This table holds longitudinal speed of sound, elastic constant C44, formation energy and Young's modulus for 13 crystals that contain zinc. The calculations used MACE-MPA-0 as implemented in MACE.

| crystal | longitudinal speed of sound (km/s) | C44 (GPa) | formation energy (eV/atom) | Young's modulus (GPa) |
|---|---|---|---|---|
| Zn2AlInO5 (P6_3/mmc) | 6.4 | 43 | −2.04 | 137.97 |
| La2ZnGaNi8 (P-6m2) | 4.8 | 51 | −0.38 | 134.14 |
| Rb4ZnAsP (R3m) | 2.7 | 3 | −0.39 | 14.40 |
| ZrZn2In (P4/mmm) | 4.8 | 71 | −0.30 | 150.11 |
| ZnCdCu2O4 (P4/mmm) | 5.4 | 50 | −0.82 | 104.30 |
| MgTi4ZnS8 (F-43m) | 6.1 | 35 | −1.27 | 74.62 |
| ZnCdHgSe3 (P3m1) | 3.2 | 12 | −0.50 | 39.51 |
| ZnO (zinc blende) | 5.8 | 65 | −1.57 | 112.21 |
| BaZn2AsP (P3m1) | 4.3 | 26 | −0.64 | 74.52 |
| Zn2SeO (P-4m2) | 4.6 | 35 | −1.03 | 75.31 |
| Zn2Ni5Cu (I4/mmm) | 5.3 | 108 | −0.11 | 170.74 |
| MgZnGa4O8 (F-43m) | 6.9 | 101 | −2.11 | 189.03 |
| Mg3Zn2CdSe6 (P31m) | 4.2 | 16 | −0.97 | 49.59 |

The highest longitudinal speed of sound is found for MgZnGa4O8 (6.9 km/s), the lowest longitudinal speed of sound for Rb4ZnAsP (2.7 km/s). The longitudinal speed of sound and the Young's modulus mostly go together: a higher longitudinal speed of sound usually means a higher Young's modulus. Not all crystals follow this. MgTi4ZnS8 has a higher longitudinal speed of sound than ZrZn2In, 6.1 km/s against 4.8 km/s. Its Young's modulus, 74.62 GPa, is still lower than the 150.11 GPa of ZrZn2In. The mean longitudinal speed of sound is 5.8 km/s for the 5 crystals that contain oxygen and 4.4 km/s for the rest.

Calculations like these cannot tell whether each crystal can be made. Some of them exist only on paper.